For 11 crystals that contain platinum I ran PET-OMat-S calculations in UPET. The table shows the resulting volume per atom and density. The mean atomic mass in the table is taken from the formula and is not a calculation result.

```
crystal                mean atomic mass (u)  volume per atom (Å³)  density (g/cm³)
Pt7Rh3 (P3m1)                        167.43                 15.26           18.222
GdPtBi (half-Heusler)                187.10                 26.06           11.921
PtIrGe2 (Pmn2_1)                     133.14                 16.37           13.509
PdPt (R-3m)                          150.75                 15.38           16.282
PtRu3 (Pmm2)                         124.57                 14.20           14.565
AgPt3 (Cmmm)                         173.28                 15.93           18.061
LiPt (WC type)                       101.01                 13.89           12.079
ZrPt3 (P6_3/mmc)                     169.12                 16.56           16.954
CoPdPtSi3 (P4mm)                      74.11                 13.21            9.316
Au2Pt (P6_3/mmc)                     196.34                 17.43           18.705
Mn3Ni7PdPt (Pmmm)                     73.10                 12.17            9.973
```

GdPtBi has the largest volume per atom in the table at 26.06 Å³, and Mn3Ni7PdPt has the smallest volume per atom at 12.17 Å³. I see a tendency for a higher mean atomic mass to come with a larger volume per atom, with a few entries that don't follow it. It doesn't hold for every pair. For Pt7Rh3 I get a mean atomic mass of 167.43 u and a volume per atom of 15.26 Å³, for PtIrGe2 a mean atomic mass of 133.14 u and a volume per atom of 16.37 Å³, so Pt7Rh3 has the higher mean atomic mass but its volume per atom is smaller. Taking only the 3 crystals that contain palladium, the average volume per atom is 13.59 Å³. The remaining crystals average 16.96 Å³.